Calculations with MACE-MPA-0, performed in MACE, provide the Poisson's ratio and Debye temperature of the 8 crystals of space group Amm2 shown below.

```
crystal    Poisson's ratio  elastic Debye temperature (K)
Ga3Au                 0.43                          116.1
Ni2Pd4Ge3             0.41                          233.4
Li2TaNbO6             0.38                          268.6
Mg2ZnCdO4             0.37                          351.9
Ti3PtSi4              0.32                          376.2
Ga3BP3N               0.27                          384.2
Mg3CdO4               0.35                          401.0
CoRu5Mo2              0.28                          495.5
```

Across the table, the Debye temperature is usually lower where the Poisson's ratio is higher. The tendency does not hold for Mg3CdO4 and Ti3PtSi4: Mg3CdO4 has the higher Poisson's ratio of the two, 0.35 against 0.32, but its Debye temperature, 401.0 K, is higher than that of Ti3PtSi4, 376.2 K. Values of the Poisson's ratio extend from 0.43 in the case of Ga3Au to 0.27 in the case of Ga3BP3N.